Crystals that contain titanium: density of states near the Fermi level, mean nearest-neighbour distance and formation energy

We calculated the density of states near the Fermi level, mean nearest-neighbour distance and formation energy of 14 crystals that contain titanium. The method was PBEsol, and the program was VASP.

```
crystal     structure  DOS within 0.2 eV of the Fermi level (states/eV per atom)  mean nearest-neighbour distance (Å)  formation energy (eV/atom)
TiCrAgS4         P2/m                                                      0.198                               2.4120                      −0.851
Ti2SiCN2         P3m1                                                      0.199                               2.0200                      −1.137
HfTi3Si4           Pm                                                      0.288                               2.4922                      −0.851
HfTi3NbN5        I4mm                                                      0.362                               2.1086                      −1.799
TiAgGe         I4/mmm                                                      0.391                               2.5754                      −0.334
TiMoSi3Ge          C2                                                      0.423                               2.5219                      −0.529
Hf2TiNb2N5       Immm                                                      0.434                               2.1729                      −1.668
Ti3V2CN4          R3m                                                      0.486                               2.0708                      −1.492
MgTi6AlC2      P4/mmm                                                      0.576                               2.2526                      −0.517
TiNbSi2          R-3m                                                      0.593                               2.5224                      −0.394
ZrTiNiSi3        Amm2                                                      0.741                               2.5275                      −0.608
TiW3             Cmmm                                                      0.766                               2.7196                      −0.039
Ti3Ru5          Im-3m                                                      0.943                               2.6308                      −0.389
Ti4Co4NiRu     P4/mmm                                                      0.973                               2.4999                      −0.391
```

The mean nearest-neighbour distance of TiW3 is the largest in this set, at 2.7196 Å. At the other end, Ti2SiCN2 has a mean nearest-neighbour distance of 2.0200 Å. In this table, mean nearest-neighbour distance and formation energy mostly rise together. A few crystals may depart from this. Compare ZrTiNiSi3 with Ti4Co4NiRu. The mean nearest-neighbour distance is 2.5275 Å for ZrTiNiSi3 and 2.4999 Å for Ti4Co4NiRu. The formation energy, however, is −0.608 eV/atom for ZrTiNiSi3 and −0.391 eV/atom for Ti4Co4NiRu, so that of ZrTiNiSi3 is lower.